Crystals of space group P3_121: density and volume per atom

This table brings together 10 crystals of space group P3_121 and reports their density and volume per atom, which we compute with PBEsol in the unnamed plane-wave code. Unlike the other columns, the mean atomic mass needs no calculation, since the formula fixes it.

```
crystal  density (g/cm³)  volume per atom (Å³)  mean atomic mass (u)
IrGe4               9.27                  17.3                  96.5
W                  19.41                  15.7                 183.8
Al                  2.60                  17.2                  27.0
HgO                10.90                  16.5                 108.3
Li                  0.57                  20.3                   6.9
S                   2.22                  23.9                  32.1
Mg                  1.80                  22.5                  24.3
Cu                  9.27                  11.4                  63.5
HgTe                9.12                  29.9                 164.1
Cl                  1.88                  31.4                  35.5
```

Crystals with a larger volume per atom tend to have a lower density. HgTe and Li run against this trend: HgTe has the larger volume per atom (29.9 Å³ against 20.3 Å³), yet its density is higher, 9.12 g/cm³ against 0.57 g/cm³. Although HgTe has the larger volume per atom, it is denser than Li. The reason is the mean atomic mass, which is 164.1 u for HgTe and 6.9 u for Li. Of all entries, Cl shows the largest volume per atom (31.4 Å³), while Cu shows the smallest (11.4 Å³).